# Table of volume per atom and density for crystals that contain titanium

We calculated the volume per atom and density of 9 crystals that contain titanium with SevenNet-l3i5, using SevenNet 0.13.0. The results are listed below. Unlike the other columns, the mean atomic mass is fixed by the formula alone.

```
crystal    structure  mean atomic mass (u)  volume per atom (Å³)  density (g/cm³)
TiNi2W        P4/mmm                 87.27                13.403            10.81
HfTi2N3         Immm                 52.71                10.360             8.45
TiMoCN          P3m1                 42.46                10.447             6.75
ZrTiN2          R-3m                 41.78                10.952             6.33
LuTiSeO6        P312                 44.20                11.935             6.15
CdTiO3           R32                 41.65                12.268             5.64
TiNi4SiO8      F-43m                 31.34                10.122             5.14
Ti2Si3Ge        P2/c                 42.10                14.572             4.80
TiO            Pm-3m                 31.93                11.383             4.66
```

There is a tendency for the density to be higher when the mean atomic mass is higher. Ti2Si3Ge and CdTiO3 go against this tendency. Ti2Si3Ge has the higher mean atomic mass (42.10 u against 41.65 u), yet its density is lower: 4.80 g/cm³ against 5.64 g/cm³. Comparing Ti2Si3Ge with CdTiO3, the heavier atoms point to a higher density for Ti2Si3Ge. The larger volume per atom of Ti2Si3Ge, 14.572 Å³ against 12.268 Å³, reverses this and makes Ti2Si3Ge the less dense crystal. Averaged over the 4 crystals that contain oxygen, the density is 5.40 g/cm³. For the rest it is 7.43 g/cm³.